Computed density of states near the Fermi level and work function across films with (100) faces that contain silicon

Collected below are 17 films with (100) faces that contain silicon and their density of states near the Fermi level and work function, each value the result of an r2SCAN calculation in the unnamed code. These values rest on structures that had already been relaxed with a different method, PBE.

| crystal | crystal structure | film | DOS within 0.2 eV of the Fermi level (states/eV per atom) | work function (eV) |
|---|---|---|---|---|
| PdPt5Si3(100) | C2 | 6.1 Å | 0.270 | 5.17 |
| MoSiGe(100) | Pmn2_1 | 6.8 Å | 0.326 | 4.65 |
| NiPdSiGe(100) | Pmn2_1 | 6.7 Å | 0.369 | 4.58 |
| ZrHfSi2(100) | P2_1/m | 15.9 Å | 0.409 | 3.54 |
| WMoSi4(100) | – | 9 Å, Mo at the surface | 0.421 | 4.26 |
| TaCo3Ir3Si3Ge2(100) | – | 14 Å, Ta at the surface | 0.426 | 4.10 |
| CoNiSiGe(100) | P2_1 | 13.7 Å | 0.432 | 4.81 |
| LaSiGe(100) | I-4m2 | 8.6 Å | 0.443 | 3.14 |
| TiCo3Ir3Si3Ge2(100) | – | 14 Å, Ti at the surface | 0.448 | 3.92 |
| ZrTiSi2(100) | Pmn2_1 | 5.6 Å | 0.457 | 3.89 |
| Co2NiSi6(100) | Immm | 5.7 Å | 0.463 | 4.98 |
| W2MoSi6(100) | Fmmm | 4.6 Å | 0.476 | 4.57 |
| Ni3IrSi2Ge2(100) | I4mm | 6.9 Å | 0.481 | 4.77 |
| WMoSi2Ge2(100) | Cmmm | 9.3 Å | 0.502 | 4.35 |
| NiPtSi2(100) | Pmn2_1 | 3.5 Å | 0.571 | 4.65 |
| HfSi(100) | Pnma | 3.4 Å | 0.732 | 3.09 |
| TiVCo2Si2(100) | Pmn2_1 | 3.6 Å | 0.972 | 4.63 |

As for work function and density of states near the Fermi level, the table gives no sign that one tracks the other. MoSiGe(100) and TiVCo2Si2(100) have nearly the same work function, 4.65 eV and 4.63 eV, but clearly different densities of states near the Fermi level: 0.326 states/eV per atom and 0.972 states/eV per atom. Looking at density of states near the Fermi level alone, TiVCo2Si2(100) leads with 0.972 states/eV per atom, and PdPt5Si3(100) trails with 0.270 states/eV per atom. For density of states near the Fermi level, the 3 crystals that contain titanium average 0.626 states/eV per atom, against 0.452 states/eV per atom for the others.